Crystals of space group P3m1: density and volume per atom

Calculations with rev-vdW-DF2 in Quantum ESPRESSO 7.5 provided the density and volume per atom for the 10 crystals of space group P3m1 in the following table. From the formula alone follows the mean atomic mass, so this column is not a calculated result.

```
crystal      mean atomic mass (u)  density (g/cm³)  volume per atom (Å³)
HfPbCO                      103.4              9.3                  18.6
ZrW3Te4Se4                  122.4              8.5                  24.0
Nb4Ge3Pb4C5                  92.4              7.8                  19.8
AlAuBi2Se5                  115.2              7.7                  24.7
HfWSeS3                      89.6              7.3                  20.3
Al5Cu2Ag5                    66.8              7.0                  15.8
In2B4PN5                     31.2              4.6                  11.3
NbSi5Ge3C3                   40.6              4.6                  14.8
GaH2N                        21.4              3.4                  10.4
SiC                          20.0              3.0                  11.1
```

Of all entries, AlAuBi2Se5 has the largest volume per atom (24.7 Å³) and GaH2N the smallest (10.4 Å³). In general, a larger volume per atom goes with a higher mean atomic mass in this table, though not in every case. Compared with HfPbCO, HfWSeS3 has the larger volume per atom (20.3 Å³ against 18.6 Å³), but its mean atomic mass, 89.6 u, is lower than the 103.4 u of HfPbCO.